Below are the lattice parameter a and maximum zone-centre phonon frequency without LO shift of 17 crystals with the rock-salt structure. All values were calculated with SevenNet-l3i5 in SevenNet.

```
crystal  a (Å)  max. phonon at Γ, no LO shift (cm⁻¹)
InSb      6.14                                 38.74
InAs      5.76                                 54.66
InP       5.54                                107.33
CdS       5.51                                111.25
LaN       5.31                                131.66
AlP       5.02                                173.14
CeN       5.05                                189.31
CeP       5.80                                214.06
CeS       5.68                                240.99
PaC       5.09                                243.77
InN       4.71                                263.34
SmO       4.97                                278.49
ScP       5.32                                278.65
CeC       5.19                                291.62
SnC       4.79                                326.83
TaSi      5.14                                382.50
ScC       4.68                                448.20
```

The lattice parameter a of InSb, 6.14 Å, is the largest value in the table, and that of ScC, 4.68 Å, is the smallest. As a tendency, the lattice parameter a decreases as the maximum zone-centre phonon frequency without LO shift increases, so crystals with a higher maximum zone-centre phonon frequency without LO shift mostly show a smaller lattice parameter a. An exception is ScP, whose maximum zone-centre phonon frequency without LO shift of 278.65 cm⁻¹ is higher than that of AlP (173.14 cm⁻¹), while its lattice parameter a, 5.32 Å, is larger than that of AlP, 5.02 Å. Taking the 4 crystals that contain carbon separately, their mean lattice parameter a is 4.94 Å, compared with 5.38 Å for the remaining crystals. Each step down the group in the series InN 4.71 Å, InP 5.54 Å, InAs 5.76 Å, InSb 6.14 Å leads to a higher lattice parameter a.